This screening covered 14 crystals of space group I2_12_12_1. Their density, band gap and volume per atom were computed with r2SCAN in the unnamed code and are collected in the table.

```
crystal	density (g/cm³)	band gap (eV)	volume per atom (Å³)
ZnHg2Te3	7.927	0.00	29.7
ZnCd2Se3	6.126	0.63	23.8
Zn2HgS3	6.094	0.70	19.4
SiGe2Sn	4.879	0.39	24.8
InAgPBr	4.829	0.89	28.7
ZnGeAsP	4.784	1.19	21.2
AlAgSeS	4.474	2.09	22.8
Al3AgAsPTe2	4.411	0.98	25.9
SbNO	4.197	1.59	20.0
SnSeS	4.128	2.00	30.8
ZnSiAsP	4.109	1.41	20.1
AsNO	3.926	2.86	14.8
MgGeAsP	3.613	1.59	23.3
PNO	2.717	5.81	12.4
```

PNO has the largest band gap in the set, at 5.81 eV, while the smallest band gap belongs to ZnHg2Te3, at 0.00 eV. Crystals with a higher density tend to have a smaller band gap, though not without exceptions. The trend has exceptions. AlAgSeS has a higher density than ZnSiAsP (4.474 g/cm³ against 4.109 g/cm³), yet its band gap, 2.09 eV, is larger than that of ZnSiAsP, 1.41 eV. Mean band gap: 3.42 eV for the 3 crystals that contain nitrogen, 1.08 eV for all others. Replacing one element by the member below it in the same group lowers the band gap at every step: PNO 5.81 eV, AsNO 2.86 eV, SbNO 1.59 eV. Calculations of this kind do not show whether all of these crystals can be made, and some of them exist only on paper.